# Maximum shift of a host atom and outward shift of the neighbours in a set of point defects in crystals that contain nitrogen

This table holds calculated maximum shift of a host atom and outward shift of the neighbours for 8 point defects in crystals that contain nitrogen. The method was MACE-MPA-0, run in MACE.

```
crystal     crystal structure                                                                      defect  max. shift of a host atom (Å)  mean outward shift of neighbours (Å)
Al2Ga3InN6                 Pm                                  Ga vacancy (site 1 of 3), cell of 23 atoms                          0.458                                 0.228
Sc3AlGaN5                  Cm                                  Sc vacancy (site 3 of 3), cell of 29 atoms                          0.261                                 0.121
AlBN2                    P3m1  Al-on-B antisite, −1% biaxial strain in the (0001) plane, cell of 36 atoms                          0.211                                 0.209
CrWMo2N4                 P3m1                                  Mo vacancy (site 2 of 2), cell of 31 atoms                          0.197                                 0.002
ZrTiN2                   C2/m                                  Ti vacancy (site 2 of 2), cell of 23 atoms                          0.151                                 0.119
LiPN2                   I-42d                                           N-on-P antisite, cell of 32 atoms                          0.130                                −0.118
Zr5CN4                   R-3m                                  Zr vacancy (site 3 of 3), cell of 29 atoms                          0.130                                 0.114
Al3Ga2InN6                 Cm                           Ga-on-Al antisite (site 1 of 3), cell of 36 atoms                          0.059                                 0.051
```

Here outward shift of the neighbours and maximum shift of a host atom mostly rise together. A larger outward shift of the neighbours usually comes with a larger maximum shift of a host atom. Compare the Zr vacancy in Zr5CN4 and the Mo vacancy in CrWMo2N4. The Zr vacancy in Zr5CN4 has the larger outward shift of the neighbours, 0.114 Å against 0.002 Å. But its maximum shift of a host atom, 0.130 Å, is smaller than the 0.197 Å of the Mo vacancy in CrWMo2N4. The Ga vacancy in Al2Ga3InN6 has the largest maximum shift of a host atom in the table, at 0.458 Å. The Ga-on-Al antisite in Al3Ga2InN6 has the smallest maximum shift of a host atom, at 0.059 Å.